**Magnetocrystalline anisotropy energy, lattice parameter c and lattice parameter b, crystals of space group Cmmm**

Calculated magnetocrystalline anisotropy energy, lattice parameter c and lattice parameter b for 8 crystals of space group Cmmm. Method PBEsol, program VASP.

| crystal | magnetic anisotropy, positive for an easy axis (meV/atom) | c (Å) | b (Å) |
|---|---|---|---|
| MnPt7 | 0.080 | 3.8933 | 11.0796 |
| MnPd7 | -0.007 | 3.8570 | 10.9444 |
| MnNi5 | 0.013 | 3.5022 | 10.4786 |
| CrNi5 | 0.011 | 3.4834 | 10.3937 |
| MnNi7 | -0.012 | 3.4860 | 9.8741 |
| Al3FeNi4 | -0.042 | 4.0012 | 8.0075 |
| Al3Fe4Ni | -0.004 | 3.9819 | 7.9806 |
| Al3Fe5 | -0.015 | 3.9759 | 7.9703 |

Of all entries, MnPt7 has the highest magnetocrystalline anisotropy energy and Al3FeNi4 the lowest (0.080 meV/atom and -0.042 meV/atom). Where the magnetocrystalline anisotropy energy is higher, the lattice parameter b is mostly larger too. CrNi5 and MnPd7 go against the trend. Magnetocrystalline anisotropy energy: 0.011 meV/atom and -0.007 meV/atom. Lattice parameter b: 10.3937 Å and 10.9444 Å, so the lattice parameter b of CrNi5 is smaller.